This table reports calculated distance to the site's neighbours and change in volume per atom for 11 point defects in crystals that contain nitrogen. All values come from CHGNet 0.3.0 calculations performed in the chgnet package.

| crystal | crystal structure | defect | mean distance to neighbours (Å) | change in volume (%) |
|---|---|---|---|---|
| Hf2TiNb3N6 | P3m1 | 4.17% O | 2.29 | 0.1 |
| Hf2Ti3CN4 | R3m | 6.25% S | 2.37 | 2.1 |
| ScInN2 | R-3m | 25% C | 2.36 | 1.7 |
| GaN | wurtzite | P-doped, cell of 36 atoms | 2.26 | 3.9 |
| YN | rock salt | 3.7% Sr | 2.60 | 0.8 |
| HfN | rock salt | 3.7% Zr | 2.31 | 0.2 |
| MoN | P6_3/mmc | 25% W | 2.20 | 0.7 |
| ScAlN2 | R-3m | 7.14% Si | 2.45 | 8.0 |
| Sc3InN4 | P4/mmm | Cd-doped, cell of 32 atoms | 2.36 | 0.3 |
| HfTiCN | P4/mmm | 25% V, −1% biaxial strain in the (001) plane | 2.19 | -0.9 |
| Si3N4 | P31c | Ce-doped, cell of 28 atoms | 2.16 | 6.7 |

YN with 3.7% Sr shows the largest distance to the site's neighbours in the set, 2.60 Å, while the smallest distance to the site's neighbours, 2.16 Å, is found for Ce-doped Si3N4. For the crystals listed, change in volume per atom and distance to the site's neighbours appear to be unrelated, at least in any clear way.